Minimum optical phonon frequency, density and maximum zone-centre phonon frequency without LO shift of crystals that contain selenium

We calculated the minimum optical phonon frequency, density and maximum zone-centre phonon frequency without LO shift of 15 crystals that contain selenium. The method was MACE-MPA-0+D3(BJ). The calculations ran in MACE 0.3.16.

```
crystal       structure  min. optical phonon at Γ (cm⁻¹)  density (g/cm³)  max. phonon at Γ, no LO shift (cm⁻¹)
HfPtSe4            P2/m                           -57.34              8.4                                 206.4
Ca3SiSe            Imma                           -55.70              2.6                                 240.0
AlGaSe3            C2/m                           -52.55              5.0                                 296.5
LaSc3Se6           Imm2                           -45.51              4.9                                 249.0
Ga7InSe8           P3m1                            14.42              5.1                                 289.8
Mg2Hg4Te3Se3       P3m1                            15.55              6.5                                 282.3
Zn3Hg3SeS5         P3m1                            17.51              6.2                                 321.9
Ga8Se7S              Cm                            21.60              4.9                                 306.5
ScSb3Te4Se2         R3m                            22.40              6.2                                 228.4
ZrHfSeS3           P3m1                            23.26              5.5                                 323.2
Zr2Se3S            P3m1                            24.33              5.2                                 301.6
ZrTiSe2S2          P3m1                            30.08              4.6                                 324.4
In4Te2SeS            Pm                            37.43              5.3                                 254.9
ZnCdSeS             R3m                            45.68              5.0                                 293.1
Mo3Te2Se3S           Cm                            70.38              7.0                                 369.6
```

Compare the minimum optical phonon frequency with the density. No clear pattern appears. The highest density in the table belongs to HfPtSe4, at 8.4 g/cm³. The lowest belongs to Ca3SiSe, at 2.6 g/cm³.

Check the phonon table for negative frequencies. Each one stands for an imaginary frequency. Their presence means that this form of the structure is not stable.